Films with (100) faces: ionisation energy and band gap

We calculated the ionisation energy and band gap of 7 films with (100) faces with r2SCAN+D3(BJ), using the unnamed plane-wave code, and the results are listed below.

```
crystal        crystal structure    film  ionisation energy (eV)  band gap (eV)
CdSO4(100)                Pmn2_1   9.8 Å                    7.92            3.6
ZrTiO4(100)                 Pmma   5.8 Å                    6.70            2.7
La4S3N2(100)                Pnnm  10.2 Å                    4.45            1.3
ScZrTaO6(100)             P4_2nm   4.8 Å                    8.01            4.4
ZnP2(100)                 Pna2_1   9.2 Å                    5.13            1.5
Ga2O3(100)                  Pbcn   3.7 Å                    6.84            2.4
AlGa4P5(100)                Imm2   3.9 Å                    5.90            2.2
```

Crystals with a larger band gap tend to have a higher ionisation energy as well, though not in every case. The tendency does not hold for ZrTiO4(100) and Ga2O3(100). The band gap of ZrTiO4(100) is 2.7 eV and that of Ga2O3(100) is 2.4 eV, but the ionisation energy of ZrTiO4(100) (6.70 eV) is lower than that of Ga2O3(100) (6.84 eV). The highest ionisation energy in the table belongs to ScZrTaO6(100) (8.01 eV). The lowest ionisation energy belongs to La4S3N2(100) (4.45 eV).